For 12 crystals that contain nitrogen, volume per atom and bulk modulus were calculated with SevenNet-0 in SevenNet 0.13.0 and are given in the table.

```
crystal	volume per atom (Å³)	bulk modulus (GPa)
TaW2N3 (P-6m2)	10.55	368.53
Ta3W2N5 (P-6m2)	10.67	327.31
ZrWN2 (P-3m1)	10.95	373.40
Nb4CN3 (P-3m1)	11.37	284.68
Zr2Nb3N5 (C2/m)	11.58	275.71
AlWN2 (P3m1)	11.63	180.62
YSc2Ga2N5 (Immm)	11.67	197.44
Zr3Nb2N5 (R-3m)	11.80	286.59
Ti4Fe2CN (P-3m1)	12.02	153.44
ZrHf2CN2 (Imm2)	12.20	241.51
Al3Ga3In2N8 (Cm)	12.33	174.49
Hf3Ge3N8 (Cc)	14.68	112.97
```

The largest volume per atom was found for Hf3Ge3N8, at 14.68 Å³. The smallest volume per atom was that of TaW2N3, at 10.55 Å³. On the whole, a higher bulk modulus went with a smaller volume per atom in this table. Zr3Nb2N5 and Zr2Nb3N5 did not fit the tendency. Zr3Nb2N5 had the higher bulk modulus, 286.59 GPa against 275.71 GPa, and still the larger volume per atom, 11.80 Å³ against 11.58 Å³. ZrHf2CN2 and AlWN2 were a further exception: ZrHf2CN2 had the higher bulk modulus (241.51 GPa against 180.62 GPa), yet its volume per atom was larger than that of AlWN2 (12.20 Å³ against 11.63 Å³). Averaged over the 4 crystals that contain tungsten, the volume per atom was 10.95 Å³. For the rest it was 12.21 Å³.